The following table summarises the elastic constant C13, mean nearest-neighbour distance, minimum direct gap and elastic constant C11 obtained so far for 6 crystals that contain nitrogen. Every value comes from a calculation with PBEsol+D3, run in SIESTA 5.4.2.

```
crystal	structure	C13 (GPa)	mean nearest-neighbour distance (Å)	minimum direct gap (eV)	C11 (GPa)
MgBe2N2	P-3m1	79	1.85	5.3	455
MgGeN2	R-3m	47	2.09	2.7	450
SiBPN4	R3	104	1.50	4.4	434
GaAlN2	P3m1	101	1.91	2.9	368
ZnSiN2	R3m	98	1.78	0.9	331
Li4NF	I4_1/a	24	1.91	2.4	94
```

The elastic constant C13 ranges from 24 GPa for Li4NF up to 104 GPa for SiBPN4. In most cases, the crystals whose elastic constant C13 is higher are those whose mean nearest-neighbour distance is smaller. This tendency does not hold everywhere. GaAlN2 has a higher elastic constant C13 than MgBe2N2 (101 GPa against 79 GPa), yet its mean nearest-neighbour distance of 1.91 Å is larger than the 1.85 Å of MgBe2N2.